**Surface energy and mean nearest-neighbour distance in a set of films with (001) faces that contain oxygen**

Below are 15 films with (001) faces that contain oxygen. Their surface energy and mean nearest-neighbour distance come from SevenNet-0 calculations carried out in SevenNet 0.13.0.

```
crystal         crystal structure    film  surface energy (J/m²)  mean nearest-neighbour distance (Å)
HfTiO4(001)                  P2_1  10.1 Å                  2.227                                1.969
MnO2(001)                  rutile   7.2 Å                  1.639                                1.846
LiAlO2(001)              P4_12_12   4.7 Å                  1.543                                1.742
MgHf2O5(001)                 Cmcm  10.5 Å                  1.539                                1.971
Al2Ge2O7(001)                C2/c   4.6 Å                  1.296                                1.706
Hf3SnO8(001)                 Immm  10.2 Å                  1.154                                2.029
MgSiO3(001)                  C2/c   9.9 Å                  1.095                                1.696
AlGaO3(001)                  C2/m  16.7 Å                  1.085                                1.808
AlGaCu2O4(001)               Pnnm   4.4 Å                  1.081                                1.834
TiO2(001)                I4_1/amd   9.7 Å                  1.031                                1.951
YNbO4(001)                   P2/c   8.0 Å                  0.815                                1.965
YO(001)                 rock salt  14.5 Å                  0.666                                2.340
Sr2VO4(001)                I4/mmm  19.2 Å                  0.603                                2.126
SrCO3(001)                   Pnma  12.7 Å                  0.579                                1.550
BaGeO3(001)            P2_12_12_1  19.3 Å                  0.388                                1.946
```

The mean nearest-neighbour distance ranges from 1.550 Å for SrCO3(001) to 2.340 Å for YO(001). Sorting the crystals by surface energy gives no clear pattern in their mean nearest-neighbour distance.